### Shear modulus and minimum direct gap of crystals that contain gallium

The table below lists shear modulus and minimum direct gap for 7 crystals that contain gallium, all calculated with PBE in CP2K.

```
crystal      structure  shear modulus (GPa)  minimum direct gap (eV)
VGaC2              R3m                   64                     1.36
ScGaAu2S4        P-3m1                   21                     0.79
YGa2InN4         P-42m                   50                     1.23
GaAlSb2            R3m                   29                     0.16
GaN        zinc blende                  101                     1.45
Al2GaAs3          Imm2                   40                     1.16
GaIn2AsP2         Imm2                   34                     0.25
```

The minimum direct gap and the shear modulus mostly rise together in this table. Compared with GaAlSb2, ScGaAu2S4 has a larger minimum direct gap, 0.79 eV against 0.16 eV. Even so, its shear modulus of 21 GPa is lower than that of GaAlSb2, 29 GPa. Between GaAlSb2, at 0.16 eV, and GaN, at 1.45 eV, lie all other minimum direct gaps of the table.